We calculate the densities of states near the Fermi level of 9 crystals of space group P4/nmm with WC in FLEUR, and the following table reports the results. All structures enter these calculations after a prior relaxation with PBEsol. The calculations do not produce the mean atomic mass. We obtain it from the formula.

| crystal | mean atomic mass (u) | DOS within 0.2 eV of the Fermi level (states/eV per atom) |
|---|---|---|
| WSiGe | 95 | 0.17 |
| LaCuPS | 66 | 0.23 |
| LuFePO | 69 | 0.42 |
| PdSiGe | 69 | 0.47 |
| TaNbN | 96 | 0.55 |
| PdIrGe | 124 | 0.68 |
| TaRuN | 99 | 0.71 |
| Na2ScBiSb | 84 | 0.82 |
| Co2As | 64 | 1.27 |

The density of states near the Fermi level does not follow the mean atomic mass in any evident way here. The density of states near the Fermi level spans a range from 0.17 states/eV per atom for WSiGe to 1.27 states/eV per atom for Co2As.